Below are calculated density of states near the Fermi level and net spin moment per atom for 13 crystals of four elements. The calculations used BLYP and ran in VASP 6.6.1. The structures themselves were not relaxed here. That was done before, with PBEsol.

```
crystal             DOS within 0.2 eV of the Fermi level (states/eV per atom)  net moment per atom (μB)
Sr2ZrRuO6 (I4/m)                                                          0.3                       0.2
Sr2ReGeO6 (P-3m1)                                                         0.2                       0.3
ZnCoPb2S4 (P4/mmm)                                                        0.6                       0.2
FeCoPtRh (Pmmm)                                                           1.2                       1.3
HfTiCrN3 (Imm2)                                                           0.4                       0.3
MnFeNi3Pd3 (Pmmm)                                                         0.7                       1.2
KYCrO3 (Imm2)                                                             0.4                       0.5
SrCaRu2O6 (I-42m)                                                         0.5                       0.4
MnFeCoNi5 (Pmm2)                                                          0.8                       1.3
FeCoNiPt (Pmmm)                                                           0.7                       1.4
MnFeCo5Pt (Pmmm)                                                          1.5                       1.5
FeCoNiPd (Pmmm)                                                           0.7                       1.4
Sr2CrGeO6 (P-3m1)                                                         0.5                       0.2
```

As a rule, the net spin moment per atom goes up with the density of states near the Fermi level. It is a tendency, not a law. The tendency does not hold for ZnCoPb2S4 and KYCrO3. With 0.6 states/eV per atom against 0.4 states/eV per atom, ZnCoPb2S4 has the higher density of states near the Fermi level, but with 0.2 μB against 0.5 μB, its net spin moment per atom is smaller.

Split the table in two. The 3 crystals that contain platinum average 1.1 states/eV per atom in density of states near the Fermi level, the rest 0.5 states/eV per atom. MnFeCo5Pt has the highest density of states near the Fermi level in the table, at 1.5 states/eV per atom. Sr2ReGeO6 has the lowest, at 0.2 states/eV per atom.